## Effective electron masses for crystals that contain indium

The table below gives the effective electron masses of 13 crystals that contain indium, which I calculated with PBE+D3 in CP2K. The crystal structures were relaxed beforehand with PBEsol. Note on the table: the mean atomic mass is taken from the formula and is not a calculated quantity.

```
crystal          structure  mean atomic mass (u)  electron mass (mₑ)
AlIn3Hg2Se8             C2                 100.3               0.101
GaIn5As2P4              P1                  76.5               0.040
InP            zinc blende                  72.9               0.051
AlIn5P6                 Cm                  65.6               0.082
In2O3                 R-3c                  55.5               0.153
Al4Ga3InAs2P6           Pm                  48.0               0.304
GaInO3                 R3c                  46.5               0.184
AlIn2Cu3O6            C2/m                  45.3               0.542
In2Ge2O7              C2/m                  44.3               0.237
AlGaIn2O6            P-6m2                  42.2               0.236
AlGaIn2O6               R3                  42.2               0.233
AlInCu2O4            P-3m1                  41.6               0.545
Al3GaIn2N6              Cm                  38.7               0.207
```

On the whole, the effective electron mass falls as the mean atomic mass rises, though not for every pair. The tendency does not hold for AlIn2Cu3O6 and Al3GaIn2N6. Although AlIn2Cu3O6 has the higher mean atomic mass, 45.3 u compared with 38.7 u, its effective electron mass of 0.542 mₑ is larger than the 0.207 mₑ of Al3GaIn2N6.

Al4Ga3InAs2P6 and AlGaIn2O6 (R3) likewise go against the tendency. Although Al4Ga3InAs2P6 has the higher mean atomic mass of the two, at 48.0 u versus 42.2 u for AlGaIn2O6 (R3), its effective electron mass of 0.304 mₑ is larger than that of AlGaIn2O6 (R3), which is 0.233 mₑ. I find a mean effective electron mass of 0.304 mₑ for the 7 crystals that contain oxygen and of 0.131 mₑ for the remainder. At the top end of effective electron mass is AlInCu2O4 with 0.545 mₑ. At the bottom end is GaIn5As2P4 with 0.040 mₑ.